## Computed elastic constant C44, longitudinal speed of sound, Young's modulus and elastic constant C11 of crystals of three elements

The table below lists 10 crystals of three elements together with their elastic constant C44, longitudinal speed of sound, Young's modulus and elastic constant C11, all of which were calculated with MACE-MPA-0 in MACE.

```
crystal              C44 (GPa)  longitudinal speed of sound (km/s)  Young's modulus (GPa)  C11 (GPa)
TmInAg2 (Heusler)         45.1                               3.387                   73.6         94
LaMg2Al3 (P6/mmm)         36.8                               5.581                   93.0        102
Ti2InCu (I4/mmm)          89.5                               4.889                  110.8        127
TiTaCo (P3m1)             52.8                               4.203                   86.3        191
TiWSi4 (P4/nmm)          134.1                               7.140                  308.7        295
ZrNbMo2 (Heusler)          4.3                               5.237                   72.0        341
Sc4InN5 (R-3m)           110.0                               8.298                  310.3        391
Nb2Co3Ir3 (P-4m2)        157.8                               5.722                  341.3        412
Ti2Al3C4 (P6_3/mmc)      133.8                              10.110                  319.8        427
Ta3WC4 (Pm-3m)           159.6                               6.677                  496.9        735
```

Ta3WC4 stands out with a Young's modulus of 496.9 GPa, the highest in the table, while the Young's modulus of ZrNbMo2, at 72.0 GPa, is the lowest. A general trend links the two properties, in that a higher elastic constant C44 usually comes with a higher Young's modulus. A counterexample is provided by TmInAg2, whose elastic constant C44 of 45.1 GPa is higher than the 36.8 GPa of LaMg2Al3, while its Young's modulus (73.6 GPa) is nevertheless lower than the 93.0 GPa of LaMg2Al3.